## Table of mean nearest-neighbour distance, surface energy, electron affinity and ionisation energy for films that contain carbon

We now look at 13 films that contain carbon. Their mean nearest-neighbour distance, surface energy, electron affinity and ionisation energy, as given below, come from r2SCAN calculations carried out in VASP.

```
crystal           crystal structure    film  mean nearest-neighbour distance (Å)  surface energy (J/m²)  electron affinity (eV)  ionisation energy (eV)
NaCNO(11-20)                    R3m   5.2 Å                                1.473                  0.278                     1.2                     6.2
Ag2CO3(001)                  P2_1/m  14.8 Å                                1.578                  0.522                     5.4                     6.5
CaC2(110)                    I4/mmm   8.1 Å                                1.696                  0.458                     3.2                     5.2
LiC(100)                       Immm   5.4 Å                                1.706                  0.596                     2.4                     6.2
KCSN(010)                      Pbcm   9.9 Å                                1.706                  0.214                     1.5                     6.2
WSiC2(11-20)                    R3m   6.2 Å                                1.874                  2.062                     4.6                     4.7
HfSiC2(11-20)                  P3m1   6.7 Å                                1.900                  1.590                     2.4                     3.8
Al2CO(11-20)                  P-6m2   5.2 Å                                1.924                  1.466                     2.8                     5.0
ZrSiC2(10-10)                P6_3mc  11.4 Å                                1.935                  1.165                     2.8                     2.9
GePbC(11-20)                  P-3m1   3.9 Å                                1.977                  0.782                     4.5                     4.6
Si2GeC(110)                   I-42d   8.8 Å                                1.992                  1.654                     4.8                     4.9
Si2Ge2SnC(11-20)               P3m1   3.8 Å                                2.112                  0.967                     4.3                     5.1
Si3Ge4C(11-20)                 P3m1   7.5 Å                                2.197                  0.767                     4.6                     4.7
```

There is a general tendency for the surface energy to be lower in crystals whose ionisation energy is higher. Compare WSiC2(11-20) with ZrSiC2(10-10). Although the ionisation energy of WSiC2(11-20) (4.7 eV) is higher than that of ZrSiC2(10-10) (2.9 eV), the surface energy of WSiC2(11-20) (2.062 J/m²) is higher than that of ZrSiC2(10-10) (1.165 J/m²). WSiC2(11-20) has the highest surface energy of the table, 2.062 J/m². At the other end is KCSN(010), with 0.214 J/m².